**Germanium-doped crystals: gap between filled and empty levels, change in volume per atom, distance to the site's neighbours and maximum atomic spin moment**

Calculations with PBE in VASP gave the gap between filled and empty levels, change in volume per atom, distance to the site's neighbours and maximum atomic spin moment of the 8 germanium-doped crystals in this table.

```json
[
  {"crystal": "K2BiSbO6", "crystal structure": "R3", "defect": "Ge-doped, cell of 40 atoms", "gap between filled and empty levels (eV)": 0.00, "change in volume (%)": -1.192, "mean distance to neighbours (Å)": 1.947, "max. spin moment of an atom (μB)": 0.1},
  {"crystal": "LuAl2BiO6", "crystal structure": "R3", "defect": "Ge-doped, cell of 40 atoms", "gap between filled and empty levels (eV)": 0.40, "change in volume (%)": -0.821, "mean distance to neighbours (Å)": 2.192, "max. spin moment of an atom (μB)": 0.3},
  {"crystal": "AlBi3O6", "crystal structure": "R3", "defect": "Ge-doped, cell of 30 atoms", "gap between filled and empty levels (eV)": 0.42, "change in volume (%)": -0.281, "mean distance to neighbours (Å)": 2.333, "max. spin moment of an atom (μB)": 0.3},
  {"crystal": "CaAs2O6", "crystal structure": "P-31m", "defect": "Ge-doped, cell of 27 atoms", "gap between filled and empty levels (eV)": 0.00, "change in volume (%)": 0.522, "mean distance to neighbours (Å)": 1.918, "max. spin moment of an atom (μB)": 0.1},
  {"crystal": "ZnAl2Se4", "crystal structure": "I-4", "defect": "Ge-doped, cell of 35 atoms", "gap between filled and empty levels (eV)": 0.09, "change in volume (%)": 0.803, "mean distance to neighbours (Å)": 2.571, "max. spin moment of an atom (μB)": 0.2},
  {"crystal": "MgCdPCl", "crystal structure": "I2_12_12_1", "defect": "Ge-doped, cell of 32 atoms", "gap between filled and empty levels (eV)": 0.34, "change in volume (%)": 2.529, "mean distance to neighbours (Å)": 2.653, "max. spin moment of an atom (μB)": 0.3},
  {"crystal": "GaPO4", "crystal structure": "I-4", "defect": "Ge-doped, cell of 30 atoms", "gap between filled and empty levels (eV)": 0.00, "change in volume (%)": 3.322, "mean distance to neighbours (Å)": 1.763, "max. spin moment of an atom (μB)": 0.2},
  {"crystal": "Al3P2N", "crystal structure": "P3m1", "defect": "Ge-doped, cell of 24 atoms", "gap between filled and empty levels (eV)": 0.00, "change in volume (%)": 8.543, "mean distance to neighbours (Å)": 2.509, "max. spin moment of an atom (μB)": 0.2}
]
```

The 3 crystals that contain bismuth have a mean gap between filled and empty levels of 0.27 eV, the others one of 0.09 eV. Where the gap between filled and empty levels is larger, the maximum atomic spin moment tends to be larger as well.